### Crystals of space group Pm: calculated mean nearest-neighbour distance and density

The mean nearest-neighbour distance and density of 10 crystals of space group Pm have been calculated with Stillinger-Weber, using LAMMPS. The results are collected in the following table.

```
crystal       mean nearest-neighbour distance (Å)  density (g/cm³)
Cd5Hg3Te8                                    2.80            6.693
ZnCd3Te4                                     2.73            5.832
Hg4Te2SeS                                    2.63            8.106
Cd10Te3Se5S2                                 2.62            5.655
Cd4Se3S                                      2.58            5.535
ZnCdTeSe                                     2.56            5.705
Zn2Cd2TeSeS2                                 2.47            5.182
Zn4Te2SeS                                    2.46            5.225
Zn4Se3S                                      2.41            4.988
Zn4SeS3                                      2.36            4.385
```

The highest density in the table is found for Hg4Te2SeS (8.106 g/cm³), the lowest for Zn4SeS3 (4.385 g/cm³). Crystals with a higher density tend to have a larger mean nearest-neighbour distance as well. Against the trend, a higher density is found for Hg4Te2SeS than for Cd5Hg3Te8 (8.106 g/cm³ and 6.693 g/cm³), whereas the mean nearest-neighbour distance of Hg4Te2SeS is smaller: 2.63 Å, compared with 2.80 Å. Among the crystals, 6 contain zinc. Their mean density is 5.220 g/cm³, against 6.497 g/cm³ for the remainder.